### Values of formation energy, density of states near the Fermi level and band gap obtained for crystals of space group R-3m that contain bismuth

The following table contains the formation energy, density of states near the Fermi level and band gap of 7 crystals of space group R-3m that contain bismuth. These values were obtained by calculation with PBE, run in CP2K 2026.2. The mean atomic mass did not come from the calculations. It was obtained directly from the formula of each crystal.

\begin{tabular}{lrrrr}
\hline
crystal & formation energy (eV/atom) & DOS within 0.2 eV of the Fermi level (states/eV per atom) & band gap (eV) & mean atomic mass (u) \\
\hline
GaFe3Bi & 0.1768 & 0.62 & 0.00 & 89.2 \\
SnBi & 0.1489 & 0.60 & 0.00 & 163.8 \\
InBi & 0.0620 & 0.59 & 0.00 & 161.9 \\
TaBiS2 & -0.0034 & 0.69 & 0.00 & 113.5 \\
PdBi & -0.0730 & 0.48 & 0.00 & 157.7 \\
ScAlBi2 & -0.1205 & 0.56 & 0.00 & 122.5 \\
CaAg4Bi2 & -0.1836 & 0.17 & 0.00 & 127.1 \\
\hline
\end{tabular}

The table showed a tendency for the density of states near the Fermi level to be higher in crystals where the formation energy was higher. Compared with TaBiS2, SnBi had a higher formation energy, 0.1489 eV/atom against −0.0034 eV/atom, and yet a lower density of states near the Fermi level, 0.60 states/eV per atom against 0.69 states/eV per atom, contrary to the tendency. The highest formation energy in the table was that of GaFe3Bi (0.1768 eV/atom), and the lowest was that of CaAg4Bi2 (−0.1836 eV/atom).